The following table collects the calculated minimum direct gap and lattice parameter c of 6 crystals of space group P2_1 that contain sulfur. The calculations were carried out in GPAW at the PBE level.

```
crystal   minimum direct gap (eV)   c (Å)
ZrTiS4                        0.7  6.3136
NaAgGeS3                      1.3  7.2766
LiAgGeS3                      1.5  6.9190
Hf2S3O                        1.6  6.6007
KAgGeS3                       1.7  7.6281
SiGeS4                        1.9  5.9561
```

- Within this table, the lattice parameter c and the minimum direct gap show no clear relation.
- Of all crystals listed, KAgGeS3 has the largest lattice parameter c (7.6281 Å) and SiGeS4 the smallest (5.9561 Å).
- Averaged over the 3 crystals that contain silver, the lattice parameter c is 7.2746 Å, compared with 6.2901 Å for the others.